Computed band gaps across crystals that contain silicon

The band gaps of 19 crystals that contain silicon were computed in GPAW 26.7.0 at the PBE0@PBE level and are listed here. Structures come from a prior relaxation with PBE. No calculation enters the mean atomic mass, which the formula alone fixes.

\begin{tabular}{lrrr}
\hline
crystal & structure & band gap (eV) & mean atomic mass (u) \\
\hline
SiCO4 & P2\_1 & 9.2 & 17.3 \\
SiO2 & P6\_222 & 8.1 & 20.0 \\
SiO2 & P4\_32\_12 & 8.0 & 20.0 \\
ZrSi5N8 & R-3m & 3.7 & 24.6 \\
ZrSi2N4 & Pm & 4.2 & 29.1 \\
Si3Ge3N8 & R3 & 5.1 & 29.6 \\
Si5PbN8 & I-4 & 4.0 & 32.8 \\
SnSiO4 & I-4 & 5.7 & 35.1 \\
Si5Ge & P3m1 & 1.7 & 35.5 \\
ZrHfSi2O8 & I-4 & 7.1 & 37.8 \\
Si7Sn & Pm & 1.3 & 39.4 \\
HfSi2N4 & Cc & 3.8 & 41.5 \\
ZrHfSiGeO8 & I-4 & 6.9 & 41.5 \\
Si2SnPbO8 & Pmmm & 2.5 & 42.5 \\
SiSnC2 & P3m1 & 2.5 & 42.7 \\
Si5Sn & Imm2 & 1.5 & 43.2 \\
Si2Sn & I-4m2 & 1.4 & 58.3 \\
SiPbC2 & R3m & 2.0 & 64.8 \\
SiGe2PbSe5 & Cm & 1.1 & 86.2 \\
\hline
\end{tabular}

Where the band gap is larger, the mean atomic mass is usually lower. The tendency fails for ZrHfSi2O8 and ZrSi5N8. Although ZrHfSi2O8 has the larger band gap, 7.1 eV against 3.7 eV, its mean atomic mass of 37.8 u is higher than the 24.6 u of ZrSi5N8. SiCO4 has the largest band gap, 9.2 eV, while SiGe2PbSe5 has the smallest, 1.1 eV.